The table below lists the bulk modulus, Young's modulus and elastic constant C11 of 10 crystals that contain nitrogen, as calculated with LAK in VASP.

| crystal | bulk modulus (GPa) | Young's modulus (GPa) | C11 (GPa) |
|---|---|---|---|
| BN (zinc blende) | 384.78 | 909 | 826 |
| TaN (rock salt) | 332.38 | 284 | 709 |
| HfN (rock salt) | 276.70 | 407 | 593 |
| TiN (rock salt) | 276.22 | 458 | 581 |
| YScAlN3 (P3m1) | 204.26 | 302 | 376 |
| YN (rock salt) | 166.65 | 298 | 323 |
| GaN (rock salt) | 184.44 | 286 | 280 |
| GaN (zinc blende) | 171.25 | 228 | 230 |
| YGaN2 (P-4m2) | 134.25 | 105 | 216 |
| InN (zinc blende) | 125.01 | 127 | 158 |

- The two properties tend to move together: where the elastic constant C11 is higher, the bulk modulus is usually higher too.
- The tendency does not hold for YN and GaN (rock salt). Here the crystal with the higher elastic constant C11 is YN (323 GPa against 280 GPa), but the bulk modulus of YN (166.65 GPa) is lower than that of GaN (rock salt) (184.44 GPa).
- Averaged over the 3 crystals that contain gallium, the bulk modulus is 163.31 GPa. For the rest of the table the mean is 252.29 GPa.
- Of the crystals in the table, BN has the highest bulk modulus, at 384.78 GPa, and InN the lowest bulk modulus, at 125.01 GPa.